Crystals that contain tantalum: formation energy, elastic constant C11 and Debye temperature

Here we compare 11 crystals that contain tantalum. We calculate their formation energy, elastic constant C11 and Debye temperature with PET-OMAD-S, using UPET. The column of mean atomic mass needs no calculation. We read it off the formula.

```json
[
  {"crystal": "TaRuWMo (F-43m)", "formation energy (eV/atom)": -0.105, "C11 (GPa)": 387.30, "elastic Debye temperature (K)": 347, "mean atomic mass (u)": 140.5},
  {"crystal": "TaNbAl10 (R-3)", "formation energy (eV/atom)": -0.212, "C11 (GPa)": 182.97, "elastic Debye temperature (K)": 542, "mean atomic mass (u)": 45.3},
  {"crystal": "Ta2Nb2VN5 (P-6m2)", "formation energy (eV/atom)": -1.334, "C11 (GPa)": 556.83, "elastic Debye temperature (K)": 655, "mean atomic mass (u)": 66.9},
  {"crystal": "Ta3Au (Pm-3n)", "formation energy (eV/atom)": -0.084, "C11 (GPa)": 357.17, "elastic Debye temperature (K)": 253, "mean atomic mass (u)": 185.0},
  {"crystal": "HfTaC2 (R3m)", "formation energy (eV/atom)": -0.194, "C11 (GPa)": 278.89, "elastic Debye temperature (K)": 322, "mean atomic mass (u)": 95.9},
  {"crystal": "TaSi2 (P6_222)", "formation energy (eV/atom)": -0.582, "C11 (GPa)": 338.76, "elastic Debye temperature (K)": 505, "mean atomic mass (u)": 79.0},
  {"crystal": "HfTa3C4 (I4/mmm)", "formation energy (eV/atom)": -0.797, "C11 (GPa)": 631.41, "elastic Debye temperature (K)": 495, "mean atomic mass (u)": 96.2},
  {"crystal": "ZrTaGe2 (R-3m)", "formation energy (eV/atom)": -0.450, "C11 (GPa)": 212.24, "elastic Debye temperature (K)": 311, "mean atomic mass (u)": 104.4},
  {"crystal": "HfTa3C4 (Pm-3m)", "formation energy (eV/atom)": -0.792, "C11 (GPa)": 633.20, "elastic Debye temperature (K)": 498, "mean atomic mass (u)": 96.2},
  {"crystal": "Ta2Nb3P5 (R-3m)", "formation energy (eV/atom)": -0.626, "C11 (GPa)": 247.03, "elastic Debye temperature (K)": 379, "mean atomic mass (u)": 79.5},
  {"crystal": "Ta5W4Mo (P4/mmm)", "formation energy (eV/atom)": -0.094, "C11 (GPa)": 310.11, "elastic Debye temperature (K)": 241, "mean atomic mass (u)": 173.6}
]
```

The Debye temperature is highest for Ta2Nb2VN5 and lowest for Ta5W4Mo: 655 K against 241 K. Where the mean atomic mass is higher, the Debye temperature tends to be lower. Compare HfTa3C4 (Pm-3m) and Ta2Nb3P5. The mean atomic mass of HfTa3C4 (Pm-3m) is higher, 96.2 u against 79.5 u, but its Debye temperature is higher: 498 K against 379 K. A similar mean atomic mass does not guarantee a similar Debye temperature: HfTaC2 and HfTa3C4 (I4/mmm) give 95.9 u and 96.2 u, but 322 K and 495 K. The 3 crystals that contain niobium have a mean Debye temperature of 525 K, while the others average 372 K.